# Outward shift of the neighbours and maximum gap near the Fermi level for a set of point defects in crystals that contain germanium

Table contents: outward shift of the neighbours and maximum gap near the Fermi level of 12 point defects in crystals that contain germanium, from PBE calculations performed with GPAW.

```
crystal	crystal structure	defect	mean outward shift of neighbours (Å)	max. gap near the Fermi level (eV)
SiGe	Pm	Si-on-Ge antisite (site 1 of 4), cell of 32 atoms	0.0	0.366
Si7Ge	Cm	Si-on-Ge antisite, cell of 32 atoms	0.0	0.419
SiGe2	Pmn2_1	Si-on-Ge antisite (next to 4 Ge), cell of 24 atoms	0.0	0.491
Ge2SnTe2Se	P3m1	Sn vacancy, cell of 23 atoms	0.1	0.639
GeSiC2	P-4m2	Si-on-C antisite, cell of 32 atoms	0.2	0.852
GeO2	Pa-3	O vacancy, cell of 23 atoms	0.0	0.974
GeS	–	S vacancy, sheet, cell of 31 atoms	-0.4	1.018
Ge2SiN4	I-42d	Si vacancy, cell of 27 atoms	0.1	1.367
SiGe2SnO8	Cmm2	O vacancy (next to 2 Ge and 1 Si), cell of 23 atoms	0.0	1.436
GeC	–	C-on-Ge antisite, sheet, cell of 32 atoms	-0.4	1.657
Si3Ge3N8	R-3m	Ge-on-Si antisite (6-fold site), cell of 28 atoms	0.1	1.714
SiGe3O8	Cmmm	Si-on-Ge antisite (site 1 of 2), cell of 24 atoms	-0.1	1.867
```

Among the listed crystals, maximum gap near the Fermi level is largest for the Si-on-Ge antisite in SiGe3O8 (1.867 eV) and smallest for the Si-on-Ge antisite in SiGe (0.366 eV). The data give no consistent trend linking outward shift of the neighbours to maximum gap near the Fermi level.